# Density of states near the Fermi level, formation energy and volume per atom of crystals of space group I-4m2

The table below lists the density of states near the Fermi level, formation energy and volume per atom of 11 crystals of space group I-4m2, all calculated with PBE in VASP 6.6.1.

| crystal | DOS within 0.2 eV of the Fermi level (states/eV per atom) | formation energy (eV/atom) | volume per atom (Å³) |
|---|---|---|---|
| ZnNiPCl | 0.6 | -0.18 | 17.061 |
| TiSi | 0.4 | -0.29 | 15.995 |
| GaIn | 0.5 | 0.10 | 24.303 |
| HfPtRuSi2 | 0.4 | -0.78 | 15.629 |
| HfVNiSi2 | 0.9 | -0.50 | 14.703 |
| NbAlAgRu | 1.0 | 0.00 | 16.027 |
| W4SN | 0.8 | 0.46 | 14.005 |
| Si5Ge2C3 | 0.2 | 0.21 | 14.128 |
| ScGaGeTe4 | 0.6 | -0.42 | 29.137 |
| ZrHfTi2N4 | 0.4 | -1.71 | 10.868 |
| GaGe | 0.5 | 0.14 | 19.199 |

Taken side by side, the volume per atom and the density of states near the Fermi level of these crystals scatter without a clear pattern. The volume per atom spans the range from 10.868 Å³ for ZrHfTi2N4 to 29.137 Å³ for ScGaGeTe4.